Crystals of three elements and their formation energy and density of states near the Fermi level

For 10 crystals of three elements we compute the formation energy and density of states near the Fermi level with rev-vdW-DF2, using CP2K, and collect the results in the table below. Unlike the other columns, the mean atomic mass requires no calculation, since the formula determines it.

```
crystal   structure  formation energy (eV/atom)  DOS within 0.2 eV of the Fermi level (states/eV per atom)  mean atomic mass (u)
SiGe5C2        P3m1                       0.496                                                        0.2                    52
Si3GeC          R3m                       0.364                                                        0.1                    34
GeTe3S           Cm                      -0.006                                                        0.3                    97
Li2AlAg       F-43m                      -0.257                                                        0.3                    37
Ga2Te2Se       R-3m                      -0.291                                                        0.4                    95
Sr2AlPd2       Fdd2                      -0.683                                                        0.5                    83
TaSbF          P3m1                      -0.824                                                        0.4                   107
NbSeS        P6_3mc                      -1.046                                                        0.9                    68
TiNbN2         Pmm2                      -1.480                                                        0.6                    42
TiNbN2     I4_1/amd                      -1.594                                                        0.5                    42
```

- For the formation energy, SiGe5C2 marks the upper end of the table at 0.496 eV/atom, and TiNbN2 (I4_1/amd) marks the lower end at -1.594 eV/atom.
- Crystals with a higher density of states near the Fermi level mostly have a lower formation energy.
- Compare NbSeS with TiNbN2 (I4_1/amd). The density of states near the Fermi level of NbSeS is higher (0.9 states/eV per atom against 0.5 states/eV per atom), while its formation energy is higher (-1.046 eV/atom against -1.594 eV/atom).
- Averaged over the 3 crystals that contain niobium, the formation energy is -1.373 eV/atom. For the rest of the table it is -0.172 eV/atom.